This table gives band gap, lattice parameter c, density and volume per atom for 7 crystals with the wurtzite structure. None of these values are measured. They come from revPBE+D3 calculations carried out in SIESTA.

\begin{tabular}{lrrrr}
\hline
crystal & band gap (eV) & c (Å) & density (g/cm³) & volume per atom (Å³) \\
\hline
HgS & 0.0 & 6.655 & 7.5 & 25.60 \\
HgTe & 0.0 & 7.497 & 7.8 & 35.16 \\
HgSe & 0.0 & 6.897 & 7.9 & 29.31 \\
ZnO & 1.1 & 5.268 & 5.5 & 12.38 \\
ZnSe & 1.6 & 6.575 & 5.2 & 23.14 \\
ZnS & 2.6 & 6.241 & 4.1 & 19.66 \\
BN & 5.4 & 4.215 & 3.5 & 5.93 \\
\hline
\end{tabular}

HgTe has the largest volume per atom in the table (35.16 Å³), and BN the smallest (5.93 Å³). Every crystal keeps its place whether the table is sorted by lattice parameter c or by volume per atom. For HgS 25.60 Å³, HgSe 29.31 Å³, HgTe 35.16 Å³, where one element moves down its group and the rest is unchanged, the volume per atom increases with each step.